### Crystals of space group P-6m2 and their minimum direct gaps

Calculations with HSE03 in VASP 6.6.1 gave the minimum direct gaps of 9 crystals of space group P-6m2. The table shows the results. The geometries come from an earlier relaxation with rev-vdW-DF2. The mean atomic mass is not a calculated result. It follows from the formula.

| crystal | mean atomic mass (u) | minimum direct gap (eV) |
|---|---|---|
| BN | 12 | 5.570 |
| BP | 21 | 1.115 |
| Al2PCl | 30 | 1.305 |
| BAs | 43 | 0.972 |
| ZnSnS2 | 62 | 0.934 |
| BSb | 66 | 0.383 |
| In2PCl | 74 | 1.128 |
| HgSnS2 | 96 | 0.531 |
| MoTeSe | 101 | 0.788 |

In most cases, a larger minimum direct gap comes with a lower mean atomic mass. An exception is In2PCl. Its minimum direct gap of 1.128 eV is larger than the 0.972 eV of BAs. Its mean atomic mass of 74 u is higher than the 43 u of BAs. Along BN 5.570 eV, BP 1.115 eV, BAs 0.972 eV, BSb 0.383 eV, only one element is replaced, each time by the next one down its group. Each step lowers the minimum direct gap. BP and In2PCl match closely in minimum direct gap (1.115 eV, 1.128 eV). Yet the mean atomic mass of BP is 21 u, while that of In2PCl is 74 u. In this table, the minimum direct gap of BN is the largest, at 5.570 eV. That of BSb is the smallest, at 0.383 eV.